## Calculated density and volume per atom, crystals of space group I4_1/amd

We calculate density and volume per atom for 19 crystals of space group I4_1/amd with PBEsol, running VASP 6.6.1, and list the results below. The mean atomic mass is not a calculated result. It follows directly from the formula.

| crystal | density (g/cm³) | mean atomic mass (u) | volume per atom (Å³) |
|---|---|---|---|
| Re | 19.35 | 186.21 | 15.98 |
| Cs | 1.93 | 132.91 | 114.14 |
| Li | 0.58 | 6.94 | 19.97 |
| SnSe2 | 5.46 | 92.22 | 28.05 |
| Tl | 11.26 | 204.38 | 30.13 |
| Mo | 9.73 | 95.95 | 16.37 |
| Zr | 6.73 | 91.22 | 22.52 |
| Se | 6.08 | 78.97 | 21.55 |
| Si | 3.10 | 28.09 | 15.04 |
| KLaSe2 | 4.59 | 83.99 | 30.35 |
| In | 7.17 | 114.82 | 26.61 |
| Sb | 7.13 | 121.76 | 28.37 |
| B | 2.30 | 10.81 | 7.80 |
| Sc | 3.17 | 44.96 | 23.53 |
| P | 3.58 | 30.97 | 14.36 |
| C | 3.55 | 12.01 | 5.62 |
| SnO2 | 6.06 | 50.24 | 13.77 |
| MgH2 | 1.30 | 8.77 | 11.17 |
| PbO2 | 8.20 | 79.73 | 16.15 |

We see a general tendency for a larger volume per atom to go with a higher mean atomic mass. KLaSe2 and Re do not fit the tendency. With the larger volume per atom (30.35 Å³ against 15.98 Å³), KLaSe2 still has the lower mean atomic mass (83.99 u against 186.21 u).

Likewise, the comparison of Li with SnO2 runs against the tendency. Li has the larger volume per atom, 19.97 Å³ compared with 13.77 Å³, but its mean atomic mass of 6.94 u is lower than the 50.24 u we compute for SnO2. For the volume per atom, Cs leads the table with 114.14 Å³, and C comes last with 5.62 Å³. The volume per atom hardly separates Re (15.98 Å³) from PbO2 (16.15 Å³). The mean atomic mass does, with 186.21 u against 79.73 u.